Computed density, volume per atom and formation energy for a set of crystals of three elements

Listed below are 11 crystals of three elements with their density, volume per atom and formation energy, calculated in VASP 6.6.1 at the SCAN level. The column of mean atomic mass is derived from the formula alone.

```
crystal           density (g/cm³)  volume per atom (Å³)  mean atomic mass (u)  formation energy (eV/atom)
Cd4SeS3 (P3m1)                5.0                  26.0                  78.1                     −0.7499
Ge2Pb5C3 (P3m1)               8.5                  23.8                 121.7                      1.1001
KAlF4 (I-4m2)                 2.6                  14.9                  23.7                     −3.5377
TaVP2 (Imm2)                  8.5                  14.3                  73.5                     −0.8786
As2SeO2 (I4/mmm)              6.1                  14.2                  52.2                     −0.5185
WSiC2 (P-4m2)                 8.4                  11.7                  59.0                      0.4963
MoSiC2 (P-4m2)                5.3                  11.7                  37.0                      0.4278
TaCo6Mo (P-6m2)              11.6                  11.3                  78.8                     −0.0069
SnSiO4 (Cmmm)                 5.9                   9.8                  35.1                     −2.3087
AlWO4 (Cmmm)                  7.7                   9.8                  45.8                     −2.6932
TiV3N4 (Pm-3m)                6.1                   8.8                  32.1                     −1.3786
```

The density ranges from 2.6 g/cm³ for KAlF4 to 11.6 g/cm³ for TaCo6Mo. Ordering the crystals by mean atomic mass shows that the density is generally higher where the mean atomic mass is higher. Cd4SeS3 and AlWO4 depart from this tendency. The mean atomic mass of Cd4SeS3 is higher (78.1 u against 45.8 u), but its density is lower (5.0 g/cm³ against 7.7 g/cm³). Cd4SeS3 is less dense than AlWO4 because its atoms occupy more room (26.0 Å³ per atom against 9.8 Å³). Their greater mass does not offset this. Likewise, MoSiC2 has a higher mean atomic mass than TiV3N4 (37.0 u against 32.1 u) and still shows a lower density (5.3 g/cm³ against 6.1 g/cm³). Density equals mean atomic mass over volume per atom. For MoSiC2 the volume per atom is 11.7 Å³, for TiV3N4 it is 8.8 Å³. The extra room taken by the atoms of MoSiC2 makes it less dense than TiV3N4 despite their greater mass.